## Computed elastic constant C13 and Debye temperature for a set of crystals of space group P4/mmm

The table below lists the elastic constant C13 and Debye temperature of 12 crystals of space group P4/mmm, all calculated with AM05 in SIESTA 5.4.2.

```
crystal     C13 (GPa)  elastic Debye temperature (K)
KGeI2Br          7.61                          171.5
RbMg4As2P        5.92                          253.9
CsMg4As2P       10.16                          282.9
MgZr2As3Cl      25.69                          354.8
HfSF2           13.67                          380.3
ZrSF2           12.15                          428.2
Ba2ZrHfO6       78.97                          506.7
Ba2ZrSnO6       75.07                          513.7
Ba2ScTaO6       81.39                          525.0
TiSF2           24.57                          547.3
TaMoC2         144.84                          633.7
TaNbC2         151.32                          645.3
```

The elastic constant C13 ranges from 5.92 GPa for RbMg4As2P to 151.32 GPa for TaNbC2. In these crystals, a higher Debye temperature generally goes along with a higher elastic constant C13. Comparing TiSF2 with Ba2ZrHfO6 shows a departure from the tendency: TiSF2 has the higher Debye temperature (547.3 K versus 506.7 K) but the lower elastic constant C13 (24.57 GPa versus 78.97 GPa).